# Results for crystals that contain cadmium: formation energy and mean nearest-neighbour distance

This table collects our r2SCAN results for the formation energy and mean nearest-neighbour distance of 14 crystals that contain cadmium. We run all calculations in the unnamed plane-wave code.

```
crystal	formation energy (eV/atom)	mean nearest-neighbour distance (Å)
CdSiPb (P6_3/mmc)	0.4604	2.963
CdPb2H6 (I4/mmm)	0.4220	2.108
In2Cd5Ag (I4/mmm)	0.0306	3.140
LiCd2P2 (I4/mmm)	-0.0529	2.703
Cd2Hg3Te3Se2 (Cm)	-0.3845	2.722
ZrCdCu2Te4 (Aem2)	-0.3846	2.620
Mn3CdTe4 (P-43m)	-0.5637	2.767
Th2LaCd3Ir3 (Amm2)	-0.6511	2.872
Mg4Cd5HgTe10 (C222)	-0.7235	2.815
Tl2Cd2CuO6 (I4/mmm)	-0.7509	2.076
CdPbO3 (R-3)	-1.1264	2.167
MgCd3SiSnO8 (R3m)	-1.9085	1.917
HfIn2CdO6 (P-6m2)	-2.0027	2.072
Mg2Cd2SiSnO8 (Imm2)	-2.1541	1.901
```

Crystals with a higher formation energy mostly have a larger mean nearest-neighbour distance as well. CdPb2H6 and Th2LaCd3Ir3 go against this tendency: CdPb2H6 has the higher formation energy (0.4220 eV/atom against -0.6511 eV/atom), yet its mean nearest-neighbour distance is smaller, 2.108 Å against 2.872 Å. The formation energy is highest for CdSiPb, at 0.4604 eV/atom, and lowest for Mg2Cd2SiSnO8, at -2.1541 eV/atom. The mean formation energy comes to -1.5885 eV/atom for the 5 crystals that contain oxygen and to -0.2053 eV/atom for the others.